Computed gap between filled and empty levels and maximum atomic spin moment of indium vacancies

For 7 indium vacancies, the gap between filled and empty levels and maximum atomic spin moment given here were computed with HSE06, using VASP 6.6.1. The geometries are taken from an earlier relaxation carried out with PBEsol.

| crystal | crystal structure | defect | gap between filled and empty levels (eV) | max. spin moment of an atom (μB) |
|---|---|---|---|---|
| AlGaInN3 | P3m1 | In vacancy (site 2 of 2), cell of 35 atoms | 0.6 | 0.55 |
| InS | – | In vacancy, sheet, cell of 35 atoms | 0.2 | 0.05 |
| ScInN2 | P2/m | In vacancy (site 1 of 2), cell of 23 atoms | 0.0 | 0.39 |
| AlIn5N6 | R3 | In vacancy (site 1 of 3), cell of 23 atoms | 0.5 | 0.54 |
| AlInCdO4 | Cm | In vacancy, −1.6% biaxial strain in the (11-20) plane, cell of 27 atoms | 0.2 | 0.49 |
| GaInN2 | P3m1 | In vacancy (site 2 of 2), cell of 31 atoms | 0.7 | 0.56 |
| ZnIn4CdO8 | F-43m | In vacancy, cell of 27 atoms | 0.0 | 0.50 |

Taking only the 4 crystals that contain nitrogen, the gap between filled and empty levels averages 0.4 eV, whereas the others average 0.1 eV. There is a broad tendency for the maximum atomic spin moment to follow the gap between filled and empty levels, so that a larger gap between filled and empty levels mostly comes with a larger maximum atomic spin moment. Among the crystals that break the pattern are the In vacancy in InS and the In vacancy in ZnIn4CdO8, where a larger gap between filled and empty levels for the In vacancy in InS (0.2 eV against 0.0 eV) goes with a smaller maximum atomic spin moment (0.05 μB against 0.50 μB).